**Results on formation energy and band gap for crystals of space group C2/m that contain silicon**

This report covers 9 crystals of space group C2/m that contain silicon. Their formation energy and band gap were obtained from PBEsol calculations carried out in ABINIT 10.8.3 and are given in the following table.

```
crystal    formation energy (eV/atom)  band gap (eV)
Y2Si2O7                       -3.3153           4.86
Sc2Si2O7                      -3.2601           4.45
ScInSi2O7                     -2.7829           3.58
Si3SnO8                       -2.4310           3.34
Ga2Si2O7                      -2.3901           3.72
In2Si2O7                      -2.3134           2.86
Sr6Si2SO                      -1.1609           0.59
WMoSi4                        -0.5218           0.00
W2MoSi6                       -0.4956           0.00
```

In general, the higher the formation energy, the smaller the band gap, with some exceptions. This does not hold for Ga2Si2O7 and ScInSi2O7. The formation energy is -2.3901 eV/atom for Ga2Si2O7 and -2.7829 eV/atom for ScInSi2O7, while the band gap is 3.72 eV and 3.58 eV, so the band gap of Ga2Si2O7 is larger.